# Computed values for sheets that contain gallium: mean nearest-neighbour distance, effective electron mass and effective hole mass

The table covers 10 sheets that contain gallium. Its columns give the mean nearest-neighbour distance, effective electron mass and effective hole mass, as calculated with PBE+D3(BJ) in GPAW 26.7.0.

| crystal | form | mean nearest-neighbour distance (Å) | electron mass (mₑ) | hole mass (mₑ) |
|---|---|---|---|---|
| Ga2Te2ICl | single layer | 2.4770 | 0.43 | 0.384 |
| GaTlTeSe | 2 layers | 2.6716 | 0.11 | 1.345 |
| GaIn3Se4 | 2 layers | 2.5867 | 0.15 | 2.059 |
| GaIn3Te2Se2 | 2 layers | 2.6510 | 0.16 | 1.698 |
| GaIn5Se5S | 2 layers | 2.5796 | 0.16 | 2.358 |
| AlGaIn2Te2Se2 | single layer | 2.5831 | 0.19 | 0.237 |
| Ga3In3Te2Se4 | 2 layers | 2.5679 | 0.14 | 4.435 |
| GaInTe2 | 3 layers | 2.6896 | 0.27 | 0.904 |
| GaIn3Te4 | single layer | 2.7317 | 0.19 | 3.979 |
| Ga2In4Se5S | 2 layers | 2.5300 | 0.17 | 2.554 |

In this table, the effective electron mass and the mean nearest-neighbour distance show no clear relation. The mean nearest-neighbour distance ranges from 2.4770 Å for Ga2Te2ICl to 2.7317 Å for GaIn3Te4.